Comparing elastic constant C13 and lattice parameter a across crystals of space group P312 that contain oxygen

Here, 10 crystals of space group P312 that contain oxygen are listed with their elastic constant C13 and lattice parameter a. Each value was computed with PBE in VASP 6.6.1.

| crystal | C13 (GPa) | a (Å) |
|---|---|---|
| CdMoSnO6 | 58.8 | 5.34 |
| BaNbAsO6 | 47.3 | 5.22 |
| TaPbAsO6 | 53.9 | 5.21 |
| NbPbAsO6 | 53.2 | 5.21 |
| SrNbAsO6 | 48.7 | 5.19 |
| CaNbAsO6 | 51.1 | 5.15 |
| KAuSeO6 | 18.9 | 5.12 |
| LiNiIO6 | 12.8 | 4.97 |
| LiPtClO6 | 12.4 | 4.92 |
| LiPdClO6 | 10.4 | 4.88 |

CdMoSnO6 has a lattice parameter a of 5.34 Å. This is the largest lattice parameter a in the table. LiPdClO6 has the smallest lattice parameter a, at 4.88 Å. The lattice parameter a and the elastic constant C13 seem to rise together. There may be exceptions to this.

One exception can be seen when BaNbAsO6 is compared with CaNbAsO6. BaNbAsO6 has the larger lattice parameter a, 5.22 Å against 5.15 Å. But its elastic constant C13 is lower, 47.3 GPa against 51.1 GPa. The crystals CaNbAsO6 5.15 Å, SrNbAsO6 5.19 Å, BaNbAsO6 5.22 Å differ in only one element. This element moves down the group, and the lattice parameter a increases each time. A mean lattice parameter a of 4.92 Å is found for the 3 crystals that contain lithium. The remaining crystals give a mean of 5.21 Å.